The table lists the volume per atom and Poisson's ratio of 9 crystals that contain sulfur. All values were calculated with SevenNet-l3i5 in SevenNet 0.13.0.

```
crystal      structure  volume per atom (Å³)  Poisson's ratio
Zn4SiS6             Cc                20.270           0.2588
SnS2             Fd-3m                24.400           0.2641
Mg3Pb3Se2S4         Cm                23.674           0.2829
Fe2TeS3             Pm                15.493           0.2993
Sn3PbSeS3         Immm                26.121           0.3130
Zn4Te3S           Pmm2                27.058           0.3200
LaSc2S3           Immm                20.284           0.3374
YS           rock salt                21.262           0.3589
GeSeS           P4/mbm                21.947           0.3623
```

Of all entries, GeSeS had the highest Poisson's ratio, at 0.3623, and Zn4SiS6 the lowest, at 0.2588. Across these crystals, the volume per atom and the Poisson's ratio varied without any clear relation to each other. Although Zn4SiS6 and LaSc2S3 were close in volume per atom, at 20.270 Å³ and 20.284 Å³, their Poisson's ratios of 0.2588 and 0.3374 were clearly apart.